With PBEsol in VASP 6.6.1, the volume per atom, c-axis product of resistivity and mean free path and density were calculated for 7 crystals of two elements. The results are listed in the table.

| crystal | volume per atom (Å³) | c-axis product of resistivity and mean free path (×10⁻¹⁶ Ω m²) | density (g/cm³) |
|---|---|---|---|
| BaHg (CsCl type) | 34.16 | 14.02 | 8.241 |
| Ge5C (P3m1) | 19.10 | 330.79 | 5.437 |
| ScAu2 (I4/mmm) | 17.83 | 16.66 | 13.628 |
| HfAl2 (I4/mmm) | 17.51 | 17.16 | 7.347 |
| FeW (P4/nmm) | 13.29 | 7.82 | 14.979 |
| CoRh (P3m1) | 12.22 | 9.60 | 10.998 |
| CrFe (P4/nmm) | 10.94 | 6.73 | 8.181 |

At the top of the range in c-axis product of resistivity and mean free path stands Ge5C, with 330.79 ×10⁻¹⁶ Ω m². At the bottom stands CrFe, with 6.73 ×10⁻¹⁶ Ω m². When the crystals are compared, a larger c-axis product of resistivity and mean free path is usually matched by a larger volume per atom. Against this tendency, the volume per atom of HfAl2 (17.51 Å³) is smaller than that of BaHg (34.16 Å³), although HfAl2 has a larger c-axis product of resistivity and mean free path (17.16 ×10⁻¹⁶ Ω m² against 14.02 ×10⁻¹⁶ Ω m²).